Set out below are the defect formation energy and outward shift of the neighbours of 10 point defects in crystals that contain boron. Every value was calculated with Quantum ESPRESSO, using PBE.

| crystal | crystal structure | defect | defect formation energy (eV) | mean outward shift of neighbours (Å) |
|---|---|---|---|---|
| BAs | zinc blende | B-on-As antisite, cell of 32 atoms | 2.5 | −0.26 |
| Mo3B2 | P4/mbm | Mo vacancy (12-fold site), cell of 29 atoms | 1.4 | −0.04 |
| B13C2 | R-3m | C-on-B antisite (next to 5 B and 1 C), cell of 30 atoms | 0.0 | −0.01 |
| Ti3NbB4 | Pm | Nb-on-Ti antisite (site 2 of 3), −2.4% biaxial strain in the (010) plane, cell of 32 atoms | 0.1 | 0.02 |
| BN | I-4m2 | B vacancy, −2% biaxial strain in the (001) plane, cell of 31 atoms | 5.4 | 0.12 |
| B4PN3 | P-43m | P-on-N antisite, cell of 64 atoms | 2.4 | 0.23 |
| K3Nb3B2O12 | P-62m | B vacancy, cell of 39 atoms | 10.4 | 0.25 |
| YB2 | P6/mmm | B vacancy, −1% biaxial strain in the (0001) plane, cell of 35 atoms | 1.5 | 0.30 |
| B3AsN2 | Imm2 | As-on-B antisite (3-fold site), cell of 30 atoms | 4.4 | 0.41 |
| B2PN | P3m1 | B vacancy (3-fold site), cell of 35 atoms | 0.0 | 0.42 |

One looks in vain here for a systematic link between the defect formation energy and the outward shift of the neighbours.